We calculated the band gaps of 6 crystals that contain zinc with LDA. The calculations were run in CP2K 2026.2. The results are in the table. Before these calculations, the structures had been relaxed with a different method, rVV10. The mean atomic mass follows from the formula alone. It is not a result of the calculations.

```
crystal  structure  band gap (eV)  mean atomic mass (u)
ZnCoTe2      P-4m2            0.0                  94.9
ZnPbO2        Pmma            0.7                  76.1
ZnSn3O4       P4mm            1.3                  60.7
ZnCd3O4       I4mm            0.0                  58.3
ZnGeO2        Pmma            0.2                  42.5
ZnCuO2        Pmma            0.0                  40.2
```

Looking at the mean atomic mass and the band gap together, we find no clear relation between them.